## Computed band gap, volume per atom and formation energy for crystals that contain magnesium

Calculation setup: PBE, code unnamed. The table gives band gap, volume per atom and formation energy for 6 crystals that contain magnesium.

```
crystal                band gap (eV)  volume per atom (Å³)  formation energy (eV/atom)
Mg2ZnCdS4 (Pm)                 2.194                23.057                     -1.0771
MgZn2O3 (P2/m)                 1.285                 9.984                     -1.7439
Mg4Cd3O7 (R-3m)                0.748                11.301                     -1.9100
Mg3ZnHg2Te6 (P3m1)             0.449                34.415                     -0.5550
MgRuSn4 (I4/mcm)               0.000                22.265                     -0.1930
MgAuSn (half-Heusler)          0.000                23.024                     -0.4486
```

Sorting by band gap roughly reverses the order by formation energy, with a larger band gap usually meaning a lower formation energy. Mg2ZnCdS4 and Mg4Cd3O7 do not fit the tendency. The band gap of Mg2ZnCdS4 is larger (2.194 eV against 0.748 eV), while its formation energy is higher (-1.0771 eV/atom against -1.9100 eV/atom). Splitting the table, the 3 crystals that contain zinc average 1.309 eV in band gap, against 0.249 eV for all others.